The table lists 6 crystals of two elements. For each crystal it gives the density, extinction coefficient at 589 nm and reflectance at 589 nm. All values were calculated with r2SCAN in VASP.

| crystal | structure | density (g/cm³) | extinction coefficient at 589 nm | reflectance at 589 nm (%) |
|---|---|---|---|---|
| CaF2 | fluorite | 3.20 | 0.000 | 4 |
| Al4C3 | R-3m | 2.99 | 0.001 | 23 |
| HgSe | P6_3/mmc | 7.88 | 0.983 | 27 |
| BAs | zinc blende | 5.19 | 0.000 | 28 |
| GeSe2 | Pbcn | 5.21 | 1.930 | 44 |
| Pd3Sn | Cu3Au type | 11.30 | 4.771 | 69 |

Of all crystals here, Pd3Sn has the highest density. Its value is 11.30 g/cm³. The lowest density is that of Al4C3, at 2.99 g/cm³. Crystals with a higher density mostly have a higher reflectance at 589 nm as well. This is a tendency, not a strict rule. CaF2 and Al4C3 go against this tendency. CaF2 has the higher density, 3.20 g/cm³ against 2.99 g/cm³. Yet its reflectance at 589 nm is lower, 4 % against 23 %.